Listed here are the band gap and electron affinity of 9 films with (100) faces that contain sulfur. All values were obtained from PBEsol calculations run in SIESTA. Geometries were taken from a previous relaxation with r2SCAN.

```
crystal          crystal structure    film  band gap (eV)  electron affinity (eV)
CdBiS2Br(100)                 C2/m   6.6 Å            0.8                   4.092
Li2GePbS4(100)               I-42m  13.0 Å            1.9                   4.150
Pb2SeS(100)                 P4/nmm   4.3 Å            1.6                   3.099
Cu2GeS3(100)                  Imm2   3.7 Å            1.1                   4.026
CaSO4(100)                    Cmcm   7.0 Å            6.0                   1.347
Lu4S5O(100)                     C2  19.6 Å            2.3                   3.064
CuSbS2(100)                   Pnma  15.0 Å            0.2                   4.823
BaZrS3(100)                   Pnma  10.6 Å            0.9                   4.776
Cd5TeSe2S2(100)              I-4m2   8.6 Å            1.3                   4.191
```

A larger band gap mostly goes together with a smaller electron affinity in this table. An exception is found for Li2GePbS4(100) and Cu2GeS3(100): Li2GePbS4(100) has the larger band gap of the two (1.9 eV against 1.1 eV), yet its electron affinity is larger (4.150 eV against 4.026 eV). This is also observed for Cd5TeSe2S2(100) and CdBiS2Br(100). Here, Cd5TeSe2S2(100) is found to have the larger band gap of the two (1.3 eV, against 0.8 eV for CdBiS2Br(100)), but an electron affinity of 4.191 eV, which is larger than the 4.092 eV of CdBiS2Br(100). Of all entries, CuSbS2(100) has the largest electron affinity, at 4.823 eV, while CaSO4(100) has the smallest electron affinity, at 1.347 eV.